We run PBE+D4 calculations in VASP on 13 elemental crystals and collect their volume per atom, density of states near the Fermi level, density and Fermi velocity in the table below.

| crystal | structure | volume per atom (Å³) | DOS within 0.2 eV of the Fermi level (states/eV per atom) | density (g/cm³) | mean Fermi velocity (×10⁵ m/s) |
|---|---|---|---|---|---|
| K | bcc | 70.47 | 0.7 | 0.921 | 8.466 |
| Na | bcc | 36.32 | 0.5 | 1.051 | 10.734 |
| Ca | fcc | 41.56 | 1.3 | 1.601 | 3.770 |
| Rb | bcc | 86.65 | 0.9 | 1.638 | 7.352 |
| Ca | I4/mmm | 40.55 | 1.4 | 1.641 | 3.153 |
| Cs | bcc | 111.53 | 1.3 | 1.979 | 5.373 |
| Sr | bcc | 51.82 | 1.2 | 2.808 | 2.910 |
| Al | fcc | 15.83 | 0.4 | 2.831 | 14.843 |
| S | Pm-3m | 16.48 | 0.5 | 3.231 | 14.882 |
| S | R-3m | 16.46 | 0.4 | 3.235 | 14.967 |
| La | I4/mmm | 35.13 | 2.0 | 6.566 | 3.845 |
| In | I4/mmm | 26.08 | 0.5 | 7.311 | 14.910 |
| Au | fcc | 17.29 | 0.3 | 18.912 | 13.445 |

When the density of states near the Fermi level goes up, the Fermi velocity mostly goes down. Take La and Sr. The density of states near the Fermi level of La is higher, 2.0 states/eV per atom against 1.2 states/eV per atom, but its Fermi velocity, 3.845 ×10⁵ m/s, is higher than that of Sr, 2.910 ×10⁵ m/s. If we scan the density of states near the Fermi level column, La comes out on top and Au ends up at the bottom.